## Results for crystals that contain oxygen: band gap and formation energy

This table covers 10 crystals that contain oxygen. Their band gap and formation energy come from PBE calculations run in GPAW. The mean atomic mass is not a calculated result but follows from the formula.

| crystal | band gap (eV) | formation energy (eV/atom) | mean atomic mass (u) |
|---|---|---|---|
| CuSO4 (F-43m) | 0.00 | -0.876 | 26.6 |
| HfNbV2O8 (C2/m) | 0.00 | -2.635 | 41.8 |
| Ba2TiCrO6 (P4/mmm) | 0.00 | -2.657 | 47.1 |
| SrRuO3 (P4/mmm) | 0.00 | -1.743 | 47.3 |
| LaRu2BiO6 (R3) | 0.00 | -1.496 | 64.6 |
| Zn2CdSnO4 (Amm2) | 0.31 | -1.125 | 53.2 |
| Si2SnCO8 (Pmmm) | 0.35 | -1.238 | 26.2 |
| MgZn3Cd2O6 (R3) | 0.67 | -1.453 | 45.1 |
| KAg3O2 (P-3m1) | 1.25 | -0.364 | 65.8 |
| HfSiO4 (P2_1) | 4.70 | -2.920 | 45.1 |

No clear link between the band gap and the formation energy appears in these data.